For 9 films with (11-20) faces that contain nitrogen, the table gives the work function and density of states near the Fermi level that PBE calculations in SIESTA yield. We use crystal structures that LDA relaxed beforehand.

| crystal | crystal structure | film | work function (eV) | DOS within 0.2 eV of the Fermi level (states/eV per atom) |
|---|---|---|---|---|
| WMoN2(11-20) | P3m1 | 7.0 Å | 4.15 | 0.56 |
| HfNbN2(11-20) | P-3m1 | 7.5 Å | 3.50 | 0.68 |
| ZrHfN2(11-20) | P-6m2 | 6.2 Å | 3.15 | 0.57 |
| NbN(11-20) | – | 9 Å, Nb at the surface | 3.63 | 0.55 |
| HfTiTaN3(11-20) | P3m1 | 9.2 Å | 2.97 | 0.48 |
| TiMoN2(11-20) | P-6m2 | 5.7 Å | 3.67 | 0.87 |
| Nb2GaN3(11-20) | – | 9 Å, Ga at the surface | 4.51 | 0.26 |
| WN(11-20) | WC type | 7.1 Å | 4.17 | 0.58 |
| TaNb2N3(11-20) | – | 9 Å, Ta at the surface | 4.05 | 0.55 |

The data give no clear link between the density of states near the Fermi level and the work function.